The table below holds the density, mean nearest-neighbour distance and formation energy of 12 crystals of space group C2/m that contain oxygen. All values were calculated with MACE-MPA-0 in MACE.

```
crystal,density (g/cm³),mean nearest-neighbour distance (Å),formation energy (eV/atom)
Al4GeO8,3.860,1.8137,-2.857
In4GeO8,5.961,2.0288,-1.656
Mg5CuO6,4.012,2.1096,-2.420
GdAlO3,5.812,1.9326,-3.366
Mg3SnO4,4.552,2.1245,-2.223
LaAlO3,5.181,1.9928,-3.099
YSc2Cu3O6,4.600,1.9298,-2.490
Li2ZnGeO4,4.796,1.9908,-1.879
HfTi2NbO8,5.864,2.0159,-3.161
La4AlCuO8,6.625,2.0996,-3.076
ZrSiGe2O8,5.411,1.8646,-2.377
Ga4GeO8,5.418,1.8739,-1.967
```

The formation energy ranges from -3.366 eV/atom for GdAlO3 to -1.656 eV/atom for In4GeO8. No clear relation between formation energy and density emerges from the table. The 4 crystals that contain aluminium have a mean formation energy of -3.099 eV/atom, the others one of -2.272 eV/atom.